Calculated minimum direct gap, ionisation energy and electron affinity of films with (100) faces that contain arsenic

This table records the minimum direct gap, ionisation energy and electron affinity calculated for 9 films with (100) faces that contain arsenic. GPAW 26.7.0 was used with HSE06@PBE throughout. The calculations used structures previously relaxed with PBEsol.

| crystal | crystal structure | film | minimum direct gap (eV) | ionisation energy (eV) | electron affinity (eV) |
|---|---|---|---|---|---|
| In3AsP2(100) | I-4m2 | 6.3 Å | 1.656 | 5.424 | 4.4 |
| Al2Ga2In2As3P3(100) | – | 8 Å, P at the surface | 1.811 | 5.597 | 3.9 |
| Al2In3As5(100) | Imm2 | 4.2 Å | 2.230 | 5.707 | 3.5 |
| Al5As3P2(100) | Imm2 | 4.0 Å | 2.803 | 6.243 | 3.5 |
| Al2InAs3(100) | I-4m2 | 4.1 Å | 2.453 | 5.698 | 3.4 |
| Al5As4P(100) | I-4 | 13.4 Å | 0.959 | 4.965 | 4.2 |
| Al2GaAs3(100) | I-4m2 | 6.0 Å | 1.296 | 5.635 | 4.8 |
| Ga3As2P(100) | Pmn2_1 | 4.0 Å | 2.507 | 5.753 | 3.4 |
| AlGa2SbAs2(100) | Imm2 | 8.3 Å | 1.382 | 5.102 | 3.8 |

The calculated ionisation energy was highest for Al5As3P2(100) (6.243 eV) and lowest for Al5As4P(100) (4.965 eV). In most cases, a larger minimum direct gap went with a higher ionisation energy. One counterexample was In3AsP2(100), whose minimum direct gap of 1.656 eV was larger than that of Al2GaAs3(100), at 1.296 eV. Its ionisation energy, 5.424 eV, was nevertheless lower than the 5.635 eV found for Al2GaAs3(100).